### Minimum direct gap, density and effective electron mass across a set of crystals that contain tellurium

Listed below are minimum direct gap, density and effective electron mass of 11 crystals that contain tellurium. Every value was calculated with PBEsol using VASP.

```
crystal,structure,minimum direct gap (eV),density (g/cm³),electron mass (mₑ)
Ca2AlAgTe4,I-42m,1.73,4.175,0.199
Rb2TeI3Cl3,R3m,1.99,3.824,0.440
Mg4PbTe4Se,R3m,1.59,4.379,0.654
Mg5TeSe2S2,Imm2,1.78,3.030,0.202
Mg6WTeO12,R-3,3.47,4.908,0.690
Cd5Te4Se,I-4m2,0.53,5.801,0.049
Mg2Pb4TeSe4S,Amm2,0.57,7.012,0.175
Hg2PbTe2Se,Imm2,0.47,7.223,0.192
Mg2ZnCdTe4,Pm,1.23,4.753,0.109
NaGaTeS,R3m,0.85,3.549,0.120
ZnTe,P6_222,0.45,6.371,0.055
```

Mg6WTeO12 shows the largest minimum direct gap here (3.47 eV), ZnTe the smallest (0.45 eV). The minimum direct gap and the effective electron mass tend to rise together: a crystal whose minimum direct gap is larger usually has a larger effective electron mass. Against the trend, the effective electron mass of Mg2ZnCdTe4 (0.109 mₑ) is smaller than that of Hg2PbTe2Se (0.192 mₑ), even though the minimum direct gap of Mg2ZnCdTe4 is larger, 1.23 eV against 0.47 eV.